### Crystals that contain carbon: calculated minimum direct gaps

For 9 crystals that contain carbon, we calculated the minimum direct gaps with B3LYP, using the unnamed plane-wave code, and the results are collected in the table below. The calculations start from structures that had already been relaxed with PBE. The mean atomic mass in the table is not a calculated result, but follows directly from the chemical formula.

| crystal | mean atomic mass (u) | minimum direct gap (eV) |
|---|---|---|
| Si6PbC7 (R3m) | 32.8 | 2.041 |
| ZrSi6C7 (R3m) | 24.6 | 2.068 |
| HfSi6C7 (R3m) | 30.8 | 2.457 |
| CoCO3 (R-3c) | 23.8 | 4.598 |
| Si6GeC7 (R3m) | 23.2 | 4.762 |
| NiCO3 (R-3c) | 23.7 | 5.326 |
| MnCO3 (R-3c) | 23.0 | 5.491 |
| SiC (zinc blende) | 20.0 | 6.333 |
| CO2 (P4_12_12) | 14.7 | 9.328 |

Of all the entries, CO2 reaches the largest minimum direct gap, 9.328 eV, whereas Si6PbC7 shows the smallest, 2.041 eV. The mean atomic mass and the minimum direct gap largely run against each other, so a higher mean atomic mass mostly comes with a smaller minimum direct gap. An exception is HfSi6C7: its mean atomic mass is higher than that of ZrSi6C7 (30.8 u against 24.6 u), yet its minimum direct gap is larger (2.457 eV against 2.068 eV).